The calculations used LDA as implemented in FLEUR. They were carried out for 9 crystals of three elements. The table gives the resulting density of states near the Fermi level and maximum atomic spin moment. Structures were not relaxed in this step. They had been relaxed beforehand with PBE. Mean atomic masses come from the formulas alone. No calculation was needed for them.

```json
[
  {"crystal": "Gd3AlC (Pm-3m)", "DOS within 0.2 eV of the Fermi level (states/eV per atom)": 0.53, "mean atomic mass (u)": 102.15, "max. spin moment of an atom (μB)": 6.95},
  {"crystal": "Mn3CdTe4 (P-3m1)", "DOS within 0.2 eV of the Fermi level (states/eV per atom)": 0.79, "mean atomic mass (u)": 98.45, "max. spin moment of an atom (μB)": 3.79},
  {"crystal": "MnCuTe2 (P-3m1)", "DOS within 0.2 eV of the Fermi level (states/eV per atom)": 0.66, "mean atomic mass (u)": 93.42, "max. spin moment of an atom (μB)": 3.68},
  {"crystal": "MnCo2Pt (P4mm)", "DOS within 0.2 eV of the Fermi level (states/eV per atom)": 1.36, "mean atomic mass (u)": 91.97, "max. spin moment of an atom (μB)": 2.83},
  {"crystal": "Mn6GeSn (P4/mmm)", "DOS within 0.2 eV of the Fermi level (states/eV per atom)": 1.28, "mean atomic mass (u)": 65.12, "max. spin moment of an atom (μB)": 1.88},
  {"crystal": "VMnP2 (P-3m1)", "DOS within 0.2 eV of the Fermi level (states/eV per atom)": 0.82, "mean atomic mass (u)": 41.96, "max. spin moment of an atom (μB)": 1.44},
  {"crystal": "Co6SiGe (P4/mmm)", "DOS within 0.2 eV of the Fermi level (states/eV per atom)": 1.63, "mean atomic mass (u)": 56.79, "max. spin moment of an atom (μB)": 0.54},
  {"crystal": "Ni2CuO3 (I4/mmm)", "DOS within 0.2 eV of the Fermi level (states/eV per atom)": 0.86, "mean atomic mass (u)": 38.15, "max. spin moment of an atom (μB)": 0.00},
  {"crystal": "Al2CoNi (Cmcm)", "DOS within 0.2 eV of the Fermi level (states/eV per atom)": 0.71, "mean atomic mass (u)": 42.90, "max. spin moment of an atom (μB)": 0.00}
]
```

In most pairs of crystals, the one with the higher mean atomic mass also has the larger maximum atomic spin moment. Compare Co6SiGe with VMnP2. Co6SiGe has the higher mean atomic mass of the two, 56.79 u against 41.96 u. Its maximum atomic spin moment is still smaller, 0.54 μB against 1.44 μB. This pair is an exception.